# Table of electron affinity, surface energy and minimum direct gap for films with (11-20) faces that contain sulfur

This table covers 8 films with (11-20) faces that contain sulfur. For each one it gives the electron affinity, surface energy and minimum direct gap. We calculated these with r2SCAN, using VASP.

| crystal | crystal structure | film | electron affinity (eV) | surface energy (J/m²) | minimum direct gap (eV) |
|---|---|---|---|---|---|
| La2SO2(11-20) | P-3m1 | 8.0 Å | 1.45 | 0.99 | 3.1 |
| MgS2(11-20) | R-3m | 5.9 Å | 3.56 | 0.71 | 1.7 |
| RbYS2(11-20) | R-3m | 8.2 Å | 1.81 | 0.66 | 2.9 |
| BaS(11-20) | NiAs type | 8.7 Å | 1.73 | 0.64 | 2.6 |
| MgZnSeS(11-20) | R3m | 8.0 Å | 3.20 | 0.55 | 3.1 |
| CdS(11-20) | wurtzite | 10.3 Å | 4.14 | 0.43 | 2.2 |
| Pb2SeS(11-20) | R-3m | 8.6 Å | 3.26 | 0.29 | 1.6 |
| MgHg2Te2S(11-20) | P3m1 | 8.9 Å | 4.23 | 0.18 | 1.4 |

Of all the crystals, La2SO2(11-20) has the highest surface energy (0.99 J/m²). MgHg2Te2S(11-20) has the lowest surface energy (0.18 J/m²). In most cases, a larger electron affinity goes with a lower surface energy. There may be exceptions. An exception is MgS2(11-20). Its electron affinity is larger than that of BaS(11-20), at 3.56 eV against 1.73 eV. Its surface energy is higher, though, at 0.71 J/m² against 0.64 J/m².